**Point defects in crystals that contain cobalt: calculated density of states near the Fermi level and maximum atomic spin moment**

This screening covered 8 point defects in crystals that contain cobalt. Their density of states near the Fermi level and maximum atomic spin moment were computed with PBEsol in the unnamed plane-wave code and are collected in the table.

| crystal | crystal structure | defect | DOS within 0.4 eV of the Fermi level (states/eV per atom) | max. spin moment of an atom (μB) |
|---|---|---|---|---|
| MnCo2Sn | Heusler | 12.5% Ga | 0.48 | 3.190 |
| FeCo3 | P4/mmm | Ni-doped, cell of 32 atoms | 1.18 | 2.420 |
| MnCoP | Pnma | 12.5% B | 0.63 | 2.417 |
| Co3Ni3As4P2 | Cm | Co-on-P antisite (next to 3 Co and 2 Ni), cell of 24 atoms | 0.58 | 1.723 |
| Co | fcc | Cd-doped, cell of 27 atoms | 1.06 | 1.714 |
| NbAlCo2 | Heusler | Al-on-Nb antisite, cell of 32 atoms | 0.53 | 0.979 |
| TiCo | CsCl type | close pair of Fe dopants, cell of 32 atoms | 1.03 | 0.930 |
| Ti5In2CoN2 | I4/mmm | 20% Zr | 0.93 | 0.630 |

Knowing the maximum atomic spin moment of a crystal in this set tells us little about its density of states near the Fermi level. With almost equal maximum atomic spin moment, 2.420 μB for Ni-doped FeCo3 and 2.417 μB for MnCoP with 12.5% B, the two crystals still differ clearly in density of states near the Fermi level: 1.18 states/eV per atom and 0.63 states/eV per atom. At the two ends of the maximum atomic spin moment range stand MnCo2Sn with 12.5% Ga, at the top with 3.190 μB, and Ti5In2CoN2 with 20% Zr, at the bottom with 0.630 μB.